# Defect formation energy and outward shift of the neighbours of point defects in crystals that contain bismuth from calculation

Below are the calculated defect formation energy and outward shift of the neighbours of 8 point defects in crystals that contain bismuth. All values come from r2SCAN calculations in VASP.

```
crystal      crystal structure                                              defect  defect formation energy (eV)  mean outward shift of neighbours (Å)
La4BiSb3                 Pm-3m         La vacancy (next to 6 Sb), cell of 31 atoms                          6.13                                 0.051
Mg2BiSb3O12               Cmm2           O vacancy (site 2 of 6), cell of 35 atoms                          4.07                                 0.026
YPdBi             half-Heusler                        Bi vacancy, cell of 23 atoms                          3.80                                 0.077
Sc2Ni2BiSb                 R3m  Ni-on-Sc antisite (10-fold site), cell of 24 atoms                          3.79                                -0.015
SrMg2Bi2                 P-3m1                        Mg vacancy, cell of 29 atoms                          2.34                                -0.030
PtBiTe                   P2_13                 Bi-on-Pt antisite, cell of 24 atoms                          2.23                                 0.248
PbBi2Te4                     –                 Bi vacancy, sheet, cell of 27 atoms                          2.20                                 0.203
TaBiSN2                  P-6m2           S vacancy (6-fold site), cell of 29 atoms                          1.27                                -0.014
```

No clear link between the defect formation energy and the outward shift of the neighbours is apparent in these data. The outward shift of the neighbours ranges from -0.030 Å for the Mg vacancy in SrMg2Bi2 to 0.248 Å for the Bi-on-Pt antisite in PtBiTe.

Energies of the neutral defects are referenced to the pure elements, with which atoms are exchanged.